# Computed change in volume per atom and distance to the site's neighbours of point defects in crystals that contain sulfur

We calculated change in volume per atom and distance to the site's neighbours for 7 point defects in crystals that contain sulfur with PET-MAD-S 1.6+D3(BJ) in UPET 0.3.1, and the results are collected in the table below.

```json
[
  {"crystal": "Bi2Te2S", "crystal structure": "R-3m", "defect": "Se-doped, cell of 35 atoms", "change in volume (%)": -0.6, "mean distance to neighbours (Å)": 2.850},
  {"crystal": "ZnS", "crystal structure": "P6_3mc", "defect": "12.5% P", "change in volume (%)": 0.2, "mean distance to neighbours (Å)": 2.354},
  {"crystal": "Pd3Pb2S2", "crystal structure": "R-3m", "defect": "25% As", "change in volume (%)": -2.5, "mean distance to neighbours (Å)": 2.629},
  {"crystal": "MoS2", "crystal structure": "P6_3/mmc", "defect": "N-doped, cell of 24 atoms", "change in volume (%)": -1.0, "mean distance to neighbours (Å)": 2.026},
  {"crystal": "SnS2", "crystal structure": "P6_3mc", "defect": "25% Se", "change in volume (%)": -2.1, "mean distance to neighbours (Å)": 2.540},
  {"crystal": "Zn5HgSe3S3", "crystal structure": "P3m1", "defect": "Cu-doped, cell of 36 atoms", "change in volume (%)": -0.5, "mean distance to neighbours (Å)": 2.379},
  {"crystal": "Sn2SeS3", "crystal structure": "P3m1", "defect": "8.33% I", "change in volume (%)": 4.7, "mean distance to neighbours (Å)": 3.015}
]
```

We could not find any clear link between distance to the site's neighbours and change in volume per atom in these results. Of all the crystals listed, Sn2SeS3 with 8.33% I has the largest change in volume per atom (4.7 %) and Pd3Pb2S2 with 25% As the smallest (-2.5 %).